# Table of minimum direct gaps for crystals that contain lithium

This entry collects the minimum direct gaps of 14 crystals that contain lithium. The values are results of optB88-vdW calculations performed with VASP. All structures used here were first relaxed with PBEsol. The mean atomic mass is not a result of the calculations. It follows directly from the chemical formula.

| crystal | structure | minimum direct gap (eV) | mean atomic mass (u) |
|---|---|---|---|
| Li8ZrO6 | R-3 | 5.294 | 16.2 |
| NaLiTe | P4/nmm | 2.448 | 52.5 |
| BaLiAgGeSe4 | I-4 | 0.670 | 80.1 |
| Li4AgF5 | I4/mmm | 2.666 | 23.1 |
| SrLiHfBiO6 | F-43m | 1.763 | 57.8 |
| NaLi4F5 | I4/mmm | 8.107 | 14.6 |
| CsLiTe | P4/nmm | 2.301 | 89.1 |
| KLiTe | P4/nmm | 2.599 | 57.9 |
| NaLi2H3 | P-3m1 | 4.146 | 6.6 |
| Li7VAs4 | C2/c | 1.064 | 33.3 |
| Li2TaNbO6 | R-3 | 3.037 | 38.4 |
| Li4TaNb2BiO12 | R3 | 2.100 | 39.8 |
| LiInPI | R3m | 1.042 | 69.9 |
| LiAgS2 | Pnnm | 0.838 | 44.7 |

In general, a higher mean atomic mass is accompanied by a smaller minimum direct gap, though the relation is not strict. An exception is found in CsLiTe and LiAgS2. The mean atomic mass of CsLiTe is higher (89.1 u against 44.7 u), but its minimum direct gap, at 2.301 eV, is larger than that of LiAgS2, at 0.838 eV. The values of minimum direct gap lie between 0.670 eV, found for BaLiAgGeSe4, and 8.107 eV, found for NaLi4F5.